The following table reports calculated values of the effective hole mass, band gap and volume per atom for 18 crystals that contain zinc, obtained at the LDA level in SIESTA.

| crystal | structure | hole mass (mₑ) | band gap (eV) | volume per atom (Å³) |
|---|---|---|---|---|
| Mg2Zn3Cd3O8 | P3m1 | 0.68 | 0.320 | 13.0 |
| Mg3Zn3Te5Se | P3m1 | 0.34 | 1.011 | 29.4 |
| Zn2Cd2Te3Se | R3m | 0.18 | 0.565 | 29.2 |
| Zn5Te2SeS2 | R3m | 0.23 | 0.347 | 22.4 |
| ZnSiN2 | R-3m | 0.66 | 2.464 | 8.4 |
| Zn5HgS6 | Pm | 0.38 | 1.480 | 19.9 |
| MgZn3HgS5 | R3m | 0.46 | 1.067 | 20.8 |
| Zn6Te5S | P31m | 0.24 | 1.161 | 26.2 |
| Mg2ZnCdS2O2 | Pm | 0.58 | 1.205 | 16.5 |
| ZnCd2HgS4 | Pc | 0.25 | 0.822 | 22.8 |
| ZnHg2PbTe4 | R3m | 0.21 | 0.502 | 34.6 |
| MgZnHgS3 | P3m1 | 0.40 | 1.001 | 22.0 |
| ZnCdHgTe3 | P3m1 | 0.08 | 0.373 | 30.7 |
| Zn6Te5Se | P31m | 0.22 | 1.165 | 26.9 |
| MgZn2CdS4 | P3m1 | 0.60 | 1.795 | 21.0 |
| Mg3Zn2Hg3Se8 | Cmm2 | 0.22 | 0.681 | 25.7 |
| ZnSiSbAs | I2_12_12_1 | 0.09 | 0.359 | 24.0 |
| Zn4TeSeS2 | Pm | 0.25 | 0.692 | 21.2 |

In most of these crystals a larger effective hole mass is matched by a smaller volume per atom, although this holds as a tendency rather than a rule. One departure from the trend concerns Mg3Zn3Te5Se and ZnSiSbAs. Although the effective hole mass of Mg3Zn3Te5Se is larger, at 0.34 mₑ compared with 0.09 mₑ, its volume per atom is larger, 29.4 Å³ against 24.0 Å³.

Calculations with LDA usually underestimate band gaps relative to measurement. Calculations with LDA generally underestimate volumes slightly, which leads to densities slightly above the measured ones. Calculations of this kind do not show whether all of these crystals can be made, and some of them exist only on paper.